Notes on crystals of space group P4mm that contain tin: degree of spin polarisation near the Fermi level, formation energy and net spin moment per atom

Each row is one of 7 crystals of space group P4mm that contain tin. The columns hold the degree of spin polarisation near the Fermi level, formation energy and net spin moment per atom. We calculated them in GPAW with PBEsol.

```json
[
  {"crystal": "Mn3Fe3Sn2", "degree of spin polarisation (%)": 18.8, "formation energy (eV/atom)": 0.0945, "net moment per atom (μB)": 1.62},
  {"crystal": "Mn3Cu3Sn2", "degree of spin polarisation (%)": 16.5, "formation energy (eV/atom)": 0.1073, "net moment per atom (μB)": 0.95},
  {"crystal": "CoCu2Sn", "degree of spin polarisation (%)": 14.6, "formation energy (eV/atom)": 0.1301, "net moment per atom (μB)": 0.19},
  {"crystal": "Mn3Ir3Sn2", "degree of spin polarisation (%)": 14.3, "formation energy (eV/atom)": 0.0486, "net moment per atom (μB)": 1.02},
  {"crystal": "Mn3GaCo3Sn", "degree of spin polarisation (%)": 12.2, "formation energy (eV/atom)": 0.0303, "net moment per atom (μB)": 1.31},
  {"crystal": "Mn3Ni3Sn2", "degree of spin polarisation (%)": 5.2, "formation energy (eV/atom)": -0.0316, "net moment per atom (μB)": 1.04},
  {"crystal": "Mn3Rh3Sn2", "degree of spin polarisation (%)": 0.4, "formation energy (eV/atom)": -0.0858, "net moment per atom (μB)": 1.06}
]
```

Crystals with a higher degree of spin polarisation near the Fermi level tend to have a higher formation energy as well. Mn3Fe3Sn2 and CoCu2Sn break the pattern. Mn3Fe3Sn2 has the higher degree of spin polarisation near the Fermi level, at 18.8 % against 14.6 %. Its formation energy, 0.0945 eV/atom, is lower than the 0.1301 eV/atom of CoCu2Sn.